**Results for crystals of space group Cmmm: band gaps**

We calculated band gaps for 6 crystals of space group Cmmm. The runs used HSE06 in VASP 6.6.1. Results are in the table. Structures were not relaxed in these runs. They had been relaxed earlier with PBE. Mean atomic mass comes from the chemical formula, not from the calculations.

```
crystal	band gap (eV)	mean atomic mass (u)
ZrSnO4	3.670	45.66
ZrSiO4	3.034	30.55
ZrGeO4	2.951	37.98
GeSn3O8	2.260	46.40
Te2SO9	0.000	35.94
BaSrAl8	0.000	44.08
```

The series ZrSiO4 3.034 eV, ZrGeO4 2.951 eV, ZrSnO4 3.670 eV replaces one element by the next one down its group. The band gap rises at some steps and falls at others. Knowing the mean atomic mass of a crystal in this table does not help predict its band gap. The 3 crystals that contain zirconium have a mean band gap of 3.218 eV. The others average 0.753 eV.